# Crystals that contain antimony: mean nearest-neighbour distance, density and density of states near the Fermi level

Here are 9 crystals that contain antimony. Their mean nearest-neighbour distance, density and density of states near the Fermi level were calculated with optB88-vdW in CP2K 2026.2. Mean atomic mass comes straight from the formula, not from the calculations.

```
crystal,structure,mean atomic mass (u),mean nearest-neighbour distance (Å),density (g/cm³),DOS within 0.2 eV of the Fermi level (states/eV per atom)
AlSb,rock salt,74.4,2.9158,4.98,0.6
SrCu2Sb2,P-3m1,91.6,2.7855,5.92,0.5
SrSn2Sb2,P-3m1,113.7,3.1429,5.28,0.5
Sr2Ti2Sb2OF2,I4/mmm,63.2,2.4443,5.25,0.4
Sc2AlSb3,P-6m2,80.4,2.9408,5.16,0.3
Ag3Sb,Pmm2,111.3,2.9778,8.88,0.3
AlInSbN,P3m1,69.4,2.1782,5.12,0.2
Al4Sb2PN,R3m,49.6,2.3255,3.66,0.1
SrCd2Sb2,P-3m1,111.2,3.0386,5.81,0.0
```

At 0.6 states/eV per atom, the density of states near the Fermi level of AlSb is the highest here. The density of states near the Fermi level of SrCd2Sb2, 0.0 states/eV per atom, is the lowest. The mean atomic mass says little about the density of states near the Fermi level here. Ag3Sb and SrCd2Sb2 have nearly the same mean atomic mass (111.3 u, 111.2 u) but clearly different density of states near the Fermi level: 0.3 states/eV per atom vs 0.0 states/eV per atom.